### Results for crystals of space group Pm-3m: heat capacity at 300 K and bulk modulus

For 15 crystals of space group Pm-3m, the table gives the heat capacity at 300 K and bulk modulus as calculated with PET-OMAD-S. The calculations were run in UPET.

| crystal | isobaric heat capacity at 300 K (J/(K·mol of atoms)) | bulk modulus (GPa) |
|---|---|---|
| K4ICl3 | 27 | 16.28 |
| Ba3SrTe4 | 25 | 32.42 |
| Ba4TeSe3 | 25 | 35.76 |
| Sr4Te3Se | 25 | 38.75 |
| Sr4SeS3 | 24 | 48.33 |
| Ca3PbS4 | 24 | 58.71 |
| La4AsP3 | 25 | 60.57 |
| Y4AsP3 | 24 | 75.11 |
| Sc4AsP3 | 23 | 84.49 |
| BaSr3O4 | 24 | 84.52 |
| Sc3TlC | 22 | 99.04 |
| Sc3GaO | 22 | 106.67 |
| CaCd3O4 | 22 | 129.76 |
| Ti3AlB | 21 | 129.90 |
| HfTi3C4 | 18 | 219.55 |

As a general tendency, the heat capacity at 300 K and the bulk modulus move in opposite directions: crystals whose heat capacity at 300 K is higher usually have a lower bulk modulus. Sr4SeS3 and La4AsP3 are one counterexample. The heat capacity at 300 K of La4AsP3 (25 J/(K·mol of atoms)) is higher than that of Sr4SeS3 (24 J/(K·mol of atoms)), but the bulk modulus of La4AsP3 (60.57 GPa) is higher than that of Sr4SeS3 (48.33 GPa). The series Sc4AsP3 84.49 GPa, Y4AsP3 75.11 GPa, La4AsP3 60.57 GPa differs only in one element, taken further down the same group each time. Along it, the bulk modulus decreases at every step.